Point defects in crystals that contain tellurium compared by change in volume per atom and distance to the site's neighbours

Below are the change in volume per atom and distance to the site's neighbours of 14 point defects in crystals that contain tellurium, all calculated in the unnamed code at the PBEsol level.

```
crystal,crystal structure,defect,change in volume (%),mean distance to neighbours (Å)
LaBiTeO2,I4mm,"Pb-doped, cell of 25 atoms",2.39,2.4949
ZnCdTe2,P3m1,16.7% In,1.43,2.9319
In3CuP2Te2,P-4m2,"S-doped, cell of 32 atoms",0.90,2.6431
MnCd3Te4,Pmm2,"I-doped, cell of 32 atoms",0.87,2.9863
MgHgTe2,I-42d,"Cl-doped, cell of 40 atoms",0.82,3.0602
Hg4TeSe3,P3m1,"In-doped, cell of 32 atoms",0.71,2.7497
GaTe,rock salt,"Ge-doped, cell of 54 atoms",0.15,2.9198
In3AgP2Te2,P-4m2,"Si-doped, cell of 32 atoms",0.12,2.5558
SrZrTeO6,P312,"Ta-doped, cell of 54 atoms",0.01,2.0005
CuAgHgGeTe4,I-4,"Cd-doped, cell of 40 atoms",-0.01,2.8271
Cd4Te3S,Pmm2,"Al-doped, cell of 32 atoms",-0.12,2.6458
In4CuAg3Te8,P-4,"Cd-doped, cell of 32 atoms",-0.55,2.8030
InTe,rock salt,"Ge-doped, cell of 32 atoms",-0.70,3.0058
CdPb3Te4,R-3m,"Ag-doped, cell of 32 atoms",-1.00,2.9830
```

The distance to the site's neighbours is largest for Cl-doped MgHgTe2, at 3.0602 Å, and smallest for Ta-doped SrZrTeO6, at 2.0005 Å. Here distance to the site's neighbours and change in volume per atom vary without a clear connection. I-doped MnCd3Te4 and Ge-doped InTe have nearly the same distance to the site's neighbours (2.9863 Å, 3.0058 Å) but clearly different changes in volume per atom (0.87 %, -0.70 %).